The table below lists the minimum optical phonon frequency, density and volume per atom of 6 crystals of space group Pmmm that contain molybdenum, all calculated with PBE in CP2K.

| crystal | min. optical phonon at Γ (cm⁻¹) | density (g/cm³) | volume per atom (Å³) |
|---|---|---|---|
| VMoSi2 | −130.2 | 6.1 | 13.75 |
| TiAlCoMo | 117.4 | 6.8 | 14.11 |
| TiMoSi2 | −106.4 | 5.8 | 14.44 |
| NbWMo2Ge8 | 116.0 | 9.2 | 15.86 |
| TaW2Mo | 138.5 | 16.3 | 16.37 |
| TaNbMo2 | 151.3 | 11.4 | 16.93 |

The highest minimum optical phonon frequency in the table belongs to TaNbMo2 (151.3 cm⁻¹), the lowest to VMoSi2 (−130.2 cm⁻¹). Crystals with a higher density tend to have a higher minimum optical phonon frequency as well, though the rule is not without exceptions. VMoSi2 is an exception: its density is higher than that of TiMoSi2 (6.1 g/cm³ against 5.8 g/cm³), yet its minimum optical phonon frequency is lower, −130.2 cm⁻¹ against −106.4 cm⁻¹. Volumes calculated with PBE tend to be slightly larger than measured ones, which makes the densities slightly too low. In the table, a negative frequency denotes an imaginary one. Its presence tells us that the structure is not stable in the form considered here.